For 13 crystals that contain sulfur, we calculated the density, band gap and mean nearest-neighbour distance with r2SCAN in VASP 6.6.1, and the results are listed in the table.

| crystal | structure | density (g/cm³) | band gap (eV) | mean nearest-neighbour distance (Å) |
|---|---|---|---|---|
| MgZn2S3 | Cm | 3.39 | 3.0 | 2.349 |
| SnS2 | I-42d | 3.50 | 2.4 | 2.411 |
| CdBiS2Br | C2/m | 6.08 | 2.1 | 2.650 |
| BaSnS2 | P2_1/c | 4.49 | 2.0 | 2.707 |
| In2TeS2 | I4_1md | 4.35 | 2.0 | 2.532 |
| LuScS3 | Pnma | 4.90 | 2.0 | 2.588 |
| TaCu3Se3S | R3m | 5.97 | 1.8 | 2.364 |
| ZrHfS4 | P-4m2 | 5.36 | 1.2 | 2.526 |
| Sr6Si2SO | C2/m | 3.52 | 0.9 | 2.724 |
| Pb2SeS | C2/m | 7.78 | 0.7 | 3.018 |
| Zn5HgTe3S3 | P3m1 | 5.55 | 0.5 | 2.469 |
| Hg4TeS3 | P-43m | 7.51 | 0.0 | 2.621 |
| Hg5Te2Se2S | Imm2 | 7.70 | 0.0 | 2.697 |

Compare density and band gap and you find that the higher the density, the smaller the band gap, in most but not all cases. A counterexample is CdBiS2Br, which has a higher density than Sr6Si2SO (6.08 g/cm³ against 3.52 g/cm³) and still a band gap that is larger (2.1 eV against 0.9 eV). Of all the crystals listed, Pb2SeS has the highest density (7.78 g/cm³) and MgZn2S3 the lowest (3.39 g/cm³).